## Results for crystals that contain zirconium: volume per atom and density

For 15 crystals that contain zirconium, I calculated the volume per atom and density with PBE in VASP, and the results are in the table below. The average atomic mass column needs no calculation beyond the formula itself.

| crystal | structure | volume per atom (Å³) | density (g/cm³) | mean atomic mass (u) |
|---|---|---|---|---|
| Li2ZrP2 | I4/mmm | 14.8 | 3.7 | 33.41 |
| ZrB4C | Amm2 | 8.8 | 4.6 | 24.41 |
| Li2Zr2O3 | I4/mmm | 13.7 | 4.2 | 34.90 |
| ZrSi7 | R3m | 16.2 | 3.7 | 35.98 |
| Zr2H3 | Pmmm | 14.7 | 4.2 | 37.09 |
| ZrIr2 | cubic Laves | 17.1 | 15.4 | 158.55 |
| Zr2B3 | R-3c | 14.7 | 4.9 | 42.98 |
| ZrSnSe3 | P4mm | 31.2 | 4.7 | 89.37 |
| Zr2CuSi2 | P4/mmm | 20.3 | 4.9 | 60.43 |
| ZrTiSi4 | Amm2 | 15.6 | 4.5 | 41.91 |
| ZrH5 | P-4m2 | 6.7 | 4.0 | 16.04 |
| ZrNbGe2 | P4/mmm | 19.3 | 7.1 | 82.35 |
| Zr2Cl | P4/nmm | 19.9 | 6.1 | 72.63 |
| Zr4Ag | Immm | 24.7 | 6.4 | 94.55 |
| Zr3CdC | Pm-3m | 19.1 | 6.9 | 79.62 |

There is a tendency for a larger volume per atom to come with a higher mean atomic mass. Against this, Zr2CuSi2 has a larger volume per atom than ZrIr2 (20.3 Å³ against 17.1 Å³), while its mean atomic mass is lower: 60.43 u against 158.55 u. ZrSi7 and Zr2B3 are another exception: ZrSi7 has the larger volume per atom (16.2 Å³ against 14.7 Å³), yet its mean atomic mass is lower than that of Zr2B3 (35.98 u against 42.98 u). In terms of volume per atom, the range runs from 6.7 Å³ for ZrH5 up to 31.2 Å³ for ZrSnSe3.